Listed below are the calculated ionisation energy and minimum direct gap of 12 films that contain hafnium. All values come from r2SCAN calculations carried out in the unnamed code. All calculations use crystal structures that had previously been relaxed with PBEsol.

| crystal | crystal structure | film | ionisation energy (eV) | minimum direct gap (eV) |
|---|---|---|---|---|
| Sr2ZrHfO6(100) | I4/m | 8.6 Å | 6.106 | 4.229 |
| HfO2(001) | – | 10 Å, O at the surface | 7.582 | 4.208 |
| HfTiO4(010) | Pc | 4.9 Å | 8.086 | 3.877 |
| HfSiO4(100) | Pmn2_1 | 8.9 Å | 5.986 | 3.749 |
| Hf2SO3(001) | – | 10 Å, S at the surface | 7.289 | 3.243 |
| HfSe2(001) | P2_1/c | 9.7 Å | 5.479 | 1.355 |
| HfSiC2(11-20) | – | 10 Å, Hf at the surface | 3.794 | 1.212 |
| Hf2TiSi3C6(11-20) | – | 10 Å, Ti at the surface | 4.162 | 1.017 |
| HfTiSe4(010) | Pc | 19.4 Å | 5.957 | 0.684 |
| HfTiCo2Sb2(11-20) | R3m | 8.4 Å | 4.268 | 0.344 |
| Hf2CoCuGe2(11-20) | R3m | 4.1 Å | 4.050 | 0.224 |
| HfPtGe2(100) | Pmn2_1 | 3.8 Å | 4.291 | 0.184 |

The minimum direct gap broadly follows the ionisation energy: where the ionisation energy is higher, the minimum direct gap is mostly larger too. The tendency does not hold for every pair. For HfPtGe2(100), the ionisation energy is higher than for HfSiC2(11-20) (4.291 eV and 3.794 eV), but the minimum direct gap is smaller (0.184 eV and 1.212 eV).

For the 5 crystals that contain oxygen, the ionisation energy averages 7.010 eV. The other crystals average 4.572 eV. Although the ionisation energy of HfSiO4(100) (5.986 eV) is close to that of HfTiSe4(010) (5.957 eV), their minimum direct gap differs clearly: 3.749 eV against 0.684 eV.